### Table of minimum direct gaps for crystals of space group P6_3/mmc

This table holds calculated minimum direct gaps for 6 crystals of space group P6_3/mmc, obtained with HSE06 in VASP. Before these calculations, the crystal structures were relaxed with r2SCAN. The mean atomic mass needed no calculation beyond the formula.

| crystal | mean atomic mass (u) | minimum direct gap (eV) |
|---|---|---|
| Al11InO17 | 24 | 4.829 |
| NaTaO2 | 59 | 2.402 |
| BaAgAs | 107 | 0.647 |
| KTaO2 | 63 | 1.989 |
| LiTaO2 | 55 | 2.697 |
| HfPbO3 | 87 | 4.149 |

On the whole, the minimum direct gap fell as the mean atomic mass rose, though not in every case. This did not hold for HfPbO3 and NaTaO2. HfPbO3 had a higher mean atomic mass (87 u, against 59 u for NaTaO2), and yet its minimum direct gap was larger: 4.149 eV against 2.402 eV. The series LiTaO2 2.697 eV, NaTaO2 2.402 eV, KTaO2 1.989 eV differed in one element only, taken down a group, and the minimum direct gap fell throughout.